Table of band gap, electron affinity and surface energy for films that contain sulfur

The following band gap, electron affinity and surface energy of 17 films that contain sulfur were calculated with GPAW 26.7.0 at the PBEsol level.

```
crystal	crystal structure	film	band gap (eV)	electron affinity (eV)	surface energy (J/m²)
Ga2CS(11-20)	R3m	10.5 Å	0.987	4.113	1.109
YNbSN2(11-20)	P-6m2	3.6 Å	1.365	4.747	0.895
Li2ScBiS4(010)	C2/m	7.6 Å	2.288	3.244	0.606
LiGaS2(100)	Pna2_1	16.4 Å	2.447	3.618	0.550
Zn3SeS2(100)	Imm2	5.8 Å	2.159	3.718	0.520
Mg3TeSeS(100)	Imm2	10.7 Å	2.060	3.458	0.457
CdS(110)	zinc blende	12.5 Å	1.458	4.516	0.433
BaSeS(010)	Cc	4.8 Å	1.668	3.614	0.423
Ba2ZrS4(100)	I4/mmm	4.9 Å	1.732	3.068	0.399
ZrSnS4(110)	Imma	10.3 Å	1.096	5.110	0.387
MgCdSeS(11-20)	P3m1	4.2 Å	2.759	3.605	0.385
Li2S(111)	antifluorite	6.6 Å	3.505	1.171	0.381
SnS(010)	Pnma	4.0 Å	1.180	3.978	0.342
Ge2TeS(11-20)	R3m	4.0 Å	0.883	4.009	0.249
Ge5Te3S2(010)	Cm	4.0 Å	1.346	3.656	0.243
CsSO2F(010)	Pnma	12.6 Å	4.227	2.143	0.159
Hg2TeS(11-20)	P3m1	6.6 Å	1.165	4.276	0.138
```

No clear link between electron affinity and surface energy appears among these crystals. The surface energy ranges from 0.138 J/m² for Hg2TeS(11-20) to 1.109 J/m² for Ga2CS(11-20).